Crystals of four elements: density, shear modulus and Poisson's ratio

The table holds the density, shear modulus and Poisson's ratio of 6 crystals of four elements. All values are my own calculations with PBEsol, run in GPAW 26.7.0.

```
crystal             density (g/cm³)  shear modulus (GPa)  Poisson's ratio
Cs2InAgF6 (Fm-3m)             5.461                13.42           0.3765
TiCd2SnO6 (R3)                6.561                46.90           0.3616
LiIn3P2Te2 (P-4m2)            4.881                15.78           0.3321
NbAlPb2O6 (Fm-3m)             8.745                95.61           0.2800
AlGa3In2As6 (C222)            5.151                35.26           0.2726
Sr2ZrHfO6 (P4/mmm)            6.425                99.61           0.2544
```

The density ranges from 4.881 g/cm³ for LiIn3P2Te2 to 8.745 g/cm³ for NbAlPb2O6. Crystals with a higher shear modulus mostly have a higher density as well, though not without exceptions. An exception I find is LiIn3P2Te2, whose shear modulus (15.78 GPa) is higher than that of Cs2InAgF6 (13.42 GPa) while its density (4.881 g/cm³) is lower than that of Cs2InAgF6 (5.461 g/cm³). Averaged over the 3 crystals that contain indium, the density is 5.164 g/cm³. For the rest it is 7.244 g/cm³.